We list below the density of states near the Fermi level and defect formation energy of 6 copper vacancies in crystals that contain copper. None of these numbers is measured: all come from PBEsol calculations run in GPAW.

```
crystal       crystal structure                                       defect  DOS within 0.4 eV of the Fermi level (states/eV per atom)  defect formation energy (eV)
Al4NiCu3                   Pmmm  Cu vacancy (14-fold site), cell of 31 atoms                                                       0.22                           0.3
Al6Cu                      C2/m                 Cu vacancy, cell of 34 atoms                                                       0.41                           0.7
MgCu                       P4mm  Cu vacancy (14-fold site), cell of 23 atoms                                                       0.34                           0.8
Al6Cu2Ru                  P-3m1                 Cu vacancy, cell of 35 atoms                                                       0.36                           0.9
Al4CuPt                    I422                 Cu vacancy, cell of 23 atoms                                                       0.40                           1.1
Ba2LaTlCu2O7               Pmm2                 Cu vacancy, cell of 25 atoms                                                       0.31                           1.7
```

The defect formation energy ranges from 0.3 eV for the Cu vacancy in Al4NiCu3 up to 1.7 eV for the Cu vacancy in Ba2LaTlCu2O7. If we sort the crystals by defect formation energy, their density of states near the Fermi level follows no clear pattern. We consider neutral defects only, with energies for atoms exchanged with the pure elements.